We computed the energy above the bulk and mean nearest-neighbour distance of 10 sheets that contain sulfur at the PET-OMat-S+D3(BJ) level in UPET 0.3.1, and the table gathers the values.

```
crystal            form  energy above the bulk (J/m²)  mean nearest-neighbour distance (Å)
PtS2       single layer                          0.60                                2.389
ScGaS3     single layer                          0.48                                2.338
As4Se3S3   single layer                          0.46                                2.430
ZrHf3S8    single layer                          0.41                                2.543
Zr2Se3S3       2 layers                          0.39                                2.417
Sn4Se7S        2 layers                          0.37                                2.692
NbBiSe2S2  single layer                          0.37                                2.534
ZrSnSe2S2  single layer                          0.36                                2.598
In2S3          3 layers                          0.35                                2.583
GaSBr          2 layers                          0.26                                2.463
```

Looking at the mean nearest-neighbour distance, the largest value belongs to Sn4Se7S (2.692 Å) and the smallest to ScGaS3 (2.338 Å). Crystals with a higher energy above the bulk tend to have a smaller mean nearest-neighbour distance, though not necessarily without exceptions. One exception is given by Sn4Se7S and GaSBr: the energy above the bulk is higher for Sn4Se7S (0.37 J/m²) than for GaSBr (0.26 J/m²), while the mean nearest-neighbour distance is larger for Sn4Se7S (2.692 Å) than for GaSBr (2.463 Å).